Minimum optical phonon frequency, Young's modulus, volume per atom and maximum zone-centre phonon frequency without LO shift in crystals that contain aluminium, calculated values

Below are 12 crystals that contain aluminium. The columns give their minimum optical phonon frequency, Young's modulus, volume per atom and maximum zone-centre phonon frequency without LO shift. These values come from PET-OMat-S calculations in UPET 0.3.1.

| crystal | structure | min. optical phonon at Γ (cm⁻¹) | Young's modulus (GPa) | volume per atom (Å³) | max. phonon at Γ, no LO shift (cm⁻¹) |
|---|---|---|---|---|---|
| Zr3Al2W3C4 | P3m1 | 53 | 268.6 | 13.9 | 583 |
| Al8GaInAs10 | Cm | 47 | 94.7 | 24.1 | 370 |
| AlIn2Sb2N | P3m1 | 26 | 38.9 | 26.7 | 655 |
| Al4InSb5 | Cm | 43 | 63.6 | 31.4 | 306 |
| Al2Cu | antifluorite | 256 | 110.5 | 16.0 | 272 |
| YAl4N5 | R-3m | 105 | 343.6 | 9.6 | 764 |
| Al2In3As3P2 | R3m | 34 | 79.6 | 25.8 | 410 |
| Al2Ga2PN3 | Pm | 131 | 205.1 | 13.3 | 718 |
| Al2GaSbN2 | P2_1 | 97 | 152.6 | 15.3 | 628 |
| AlGa2As2N | Imm2 | 71 | 124.5 | 18.7 | 446 |
| Li3TiAl2O6 | C2/m | 176 | 184.7 | 8.8 | 639 |
| Al2In6SbN7 | Cm | 30 | 96.0 | 16.4 | 695 |

- Of all crystals here, Al4InSb5 has the largest volume per atom. Its value is 31.4 Å³. The smallest volume per atom is that of Li3TiAl2O6, at 8.8 Å³.
- Crystals with a higher Young's modulus mostly have a smaller volume per atom. This is a tendency, not a strict rule.
- Zr3Al2W3C4 and Li3TiAl2O6 go against this tendency. Zr3Al2W3C4 has the higher Young's modulus, 268.6 GPa against 184.7 GPa. Yet its volume per atom is larger, 13.9 Å³ against 8.8 Å³.
- 5 crystals contain indium. Their mean volume per atom is 24.9 Å³. The mean for the others is 13.7 Å³.